## Results for silicon-doped crystals: substitution energy and maximum gap near the Fermi level

This section reports calculated substitution energy and maximum gap near the Fermi level for 16 silicon-doped crystals. All values were obtained with PBEsol as implemented in Quantum ESPRESSO.

| crystal | crystal structure | defect | substitution energy (eV) | max. gap near the Fermi level (eV) |
|---|---|---|---|---|
| AlN | P6_3/mmc | Si-doped, cell of 32 atoms | 3.1 | 2.53 |
| GaAlP2 | P3m1 | Si-doped, cell of 36 atoms | 2.4 | 1.17 |
| AlBN2 | P3m1 | Si-doped, cell of 36 atoms | 2.2 | 3.76 |
| AlGa3P4 | P-4m2 | Si-doped, cell of 32 atoms | 1.7 | 1.14 |
| BP | wurtzite | Si-doped, cell of 36 atoms | 1.6 | 0.66 |
| ScAlN2 | R-3m | Si-doped, cell of 28 atoms | 1.5 | 0.67 |
| AlGaIn2N4 | P3m1 | Si-doped, cell of 32 atoms | 1.4 | 0.37 |
| Al3SbAs2 | Imm2 | Si-doped, cell of 30 atoms | 1.1 | 0.73 |
| GaInP2 | R3m | Si-doped, cell of 28 atoms | 1.1 | 0.23 |
| Ga3InP4 | R3m | Si-doped, +3% biaxial strain in the (0001) plane, cell of 32 atoms | 1.1 | 0.47 |
| Sc3Ga2InN6 | Cm | Si-doped, cell of 24 atoms | −0.3 | 1.32 |
| Ga2O3 | R-3c | Si-doped, cell of 40 atoms | −0.3 | 2.55 |
| Ga5InN6 | P3m1 | Si-doped, cell of 36 atoms | −0.3 | 0.38 |
| Sc2GaN3 | P-3m1 | Si-doped, cell of 24 atoms | −0.7 | 0.46 |
| Ga2InN3 | I-4m2 | Si-doped, +2% biaxial strain in the (001) plane, cell of 30 atoms | −0.7 | 0.68 |
| Mg2GeSnO6 | R3 | Si-doped, cell of 40 atoms | −2.8 | 3.24 |

Sorting the crystals by substitution energy does not bring out any consistent trend in the maximum gap near the Fermi level.

The defects considered are neutral. Their energies are given relative to the pure elements, with which atoms are exchanged.